### Calculated volume per atom, density, formation energy and density of states near the Fermi level of crystals that contain platinum

We calculated volume per atom, density, formation energy and density of states near the Fermi level for 20 crystals that contain platinum with PBE. VASP was used for all runs. The results are listed below.

```
crystal        structure  volume per atom (Å³)  density (g/cm³)  formation energy (eV/atom)  DOS within 0.2 eV of the Fermi level (states/eV per atom)
Li2PtOsO6            R-3                10.171            8.085                     −1.1854                                                       0.43
Cu5Pt               P2/m                12.727           11.151                     −0.0754                                                       0.32
Al4Ni3Pt          P4/mmm                12.770            7.787                     −0.7248                                                       0.39
FeCoPt              P3m1                13.169           13.024                     −0.0135                                                       1.15
Al4NiCu2Pt          Pmm2                13.443            7.547                     −0.5074                                                       0.25
NiPt3Si4            I4mm                14.123           11.116                     −0.5435                                                       0.18
NiPtGe              Amm2                14.139           12.778                     −0.3292                                                       0.28
MnFe3Pt4          I4/mmm                14.167           14.693                     −0.2415                                                       0.91
TiPtSi2           Pmc2_1                14.959            8.301                     −0.5071                                                       0.45
NiPd2PtGe2         P-4m2                15.078           11.231                     −0.4585                                                       0.18
AlPt5P            P4/mmm                15.271           16.053                     −0.6162                                                       0.14
Ga3Pt5              Cmmm                15.298           16.073                     −0.5450                                                       0.33
TiPt2IrSi4            Pm                15.315           10.065                     −0.6270                                                       0.36
InPt6P            P4/mmm                15.929           17.152                     −0.1330                                                       0.73
AlCuPtAs          Pmn2_1                15.941            9.389                     −0.3335                                                       0.33
PtIrGe2           Pmc2_1                16.379           13.498                     −0.4289                                                       0.17
Co2PtGe6            Immm                16.415            8.416                     −0.2057                                                       0.35
Pt2RuMo3Si3         P3m1                16.857            9.450                     −0.1444                                                       0.38
PtSi         zinc blende                20.001            9.264                     −0.4038                                                       0.41
SrZnPt              Ima2                22.720            8.480                     −0.5698                                                       0.43
```

The highest density of states near the Fermi level is found for FeCoPt, with 1.15 states/eV per atom. The lowest is found for AlPt5P, with 0.14 states/eV per atom. The formation energy does not follow the density of states near the Fermi level in any clear way in these data.